Scope: 6 crystals of space group R-3. Quantities: maximum atomic spin moment and band gap. Method: r2SCAN, run in VASP 6.6.1. Structures: relaxed in advance with PBE, not with the method used for these values.

| crystal | max. spin moment of an atom (μB) | band gap (eV) |
|---|---|---|
| Cr2Se3 | 3.2 | 0.00 |
| Cr2S3 | 3.1 | 0.39 |
| Cr2Te3 | 3.4 | 0.00 |
| HfNiO3 | 1.7 | 2.75 |
| CaLi3MnAs3 | 2.9 | 0.24 |
| CaLi3MnP3 | 2.6 | 0.55 |

Most crystals with a larger band gap show a smaller maximum atomic spin moment. The tendency does not hold for Cr2S3 and CaLi3MnAs3. Although Cr2S3 has the larger band gap, 0.39 eV against 0.24 eV, its maximum atomic spin moment of 3.1 μB is larger than the 2.9 μB of CaLi3MnAs3. Mean band gap: 0.13 eV for the 3 crystals that contain chromium, 1.18 eV for the rest.